Calculated band gap and mean nearest-neighbour distance of crystals of space group P-4m2

Below are 16 crystals of space group P-4m2 with their band gap and mean nearest-neighbour distance, calculated with LDA using GPAW 26.7.0.

| crystal | band gap (eV) | mean nearest-neighbour distance (Å) |
|---|---|---|
| ZrHfO4 | 4.2 | 2.05 |
| GaBN2 | 3.0 | 1.70 |
| Hf3SnO8 | 2.7 | 2.04 |
| HfTiO4 | 2.4 | 1.97 |
| AlGa3P4 | 1.4 | 2.35 |
| Ga3InP4 | 1.3 | 2.38 |
| Zn2TeSe | 0.9 | 2.47 |
| Al2SbP | 0.6 | 2.45 |
| Hf2Ni2GeSn | 0.5 | 2.53 |
| Hg2TeSe | 0.0 | 2.68 |
| CdSnAs2 | 0.0 | 2.59 |
| In2BiSb | 0.0 | 2.81 |
| Ge3Pb | 0.0 | 2.53 |
| GaIn3N4 | 0.0 | 2.07 |
| Ga2SbAs | 0.0 | 2.50 |
| SiSn2Pb | 0.0 | 2.67 |

The mean nearest-neighbour distance is largest for In2BiSb (2.81 Å) and smallest for GaBN2 (1.70 Å). As a rule, a larger mean nearest-neighbour distance comes with a smaller band gap here, with some exceptions.

Zn2TeSe and GaIn3N4 go against this. Zn2TeSe has the larger mean nearest-neighbour distance (2.47 Å against 2.07 Å), yet its band gap is larger (0.9 eV against 0.0 eV). Another exception is ZrHfO4 compared with HfTiO4. Its mean nearest-neighbour distance is larger, 2.05 Å against 1.97 Å. Its band gap, at 4.2 eV, is nonetheless larger than that of HfTiO4, at 2.4 eV.